Calculations with HSEsol in VASP 6.6.1 were carried out for 11 point defects in crystals that contain scandium. The table gives the resulting maximum atomic spin moment and gap between filled and empty levels. The structures used here are those obtained from a relaxation with PBEsol.

```
crystal,crystal structure,defect,max. spin moment of an atom (μB),gap between filled and empty levels (eV)
ScInPN,R3m,"P vacancy, cell of 27 atoms",0.361,0.08
ScBiO3,R3c,"Ti-doped, cell of 30 atoms",0.779,0.82
Sc2Si2O7,C2/m,25% Mg,0.212,0.00
Y3ScO6,P3m1,"Cl-doped, cell of 30 atoms",0.145,0.26
LaSc2RuO6,R3,25% Zr,0.856,0.78
Sc2AlInO6,R3,"Ce-doped, cell of 40 atoms",0.956,1.74
ScFeBi2O6,R3,"Ti-doped, cell of 30 atoms",4.194,0.78
Sc2GaN3,P3m1,"Sc vacancy (site 2 of 4), cell of 35 atoms",0.504,0.03
Sc2ZnO4,R3m,"Ti-doped, cell of 28 atoms",0.875,1.58
ScAl2N3,P3m1,"Sc vacancy, cell of 23 atoms",0.552,0.90
Sc2AlGaN4,P3m1,"N vacancy (next to 4 Sc), cell of 31 atoms",0.118,0.53
```

The gap between filled and empty levels ranges from 0.00 eV for Sc2Si2O7 with 25% Mg to 1.74 eV for Ce-doped Sc2AlInO6. Crystals with a larger maximum atomic spin moment tend to have a larger gap between filled and empty levels as well. Comparing the Sc vacancy in Sc2GaN3 with the N vacancy in Sc2AlGaN4 gives a counterexample. The maximum atomic spin moment is larger for the Sc vacancy in Sc2GaN3 (0.504 μB against 0.118 μB), while the gap between filled and empty levels is smaller (0.03 eV against 0.53 eV). The same departure is seen for Ti-doped ScFeBi2O6 relative to the Sc vacancy in ScAl2N3. Although Ti-doped ScFeBi2O6 has the larger maximum atomic spin moment (4.194 μB against 0.552 μB for the Sc vacancy in ScAl2N3), its gap between filled and empty levels, 0.78 eV, is smaller than that of the Sc vacancy in ScAl2N3, which is 0.90 eV. The mean gap between filled and empty levels is 1.06 eV among the 3 crystals that contain aluminium and 0.54 eV among those that do not.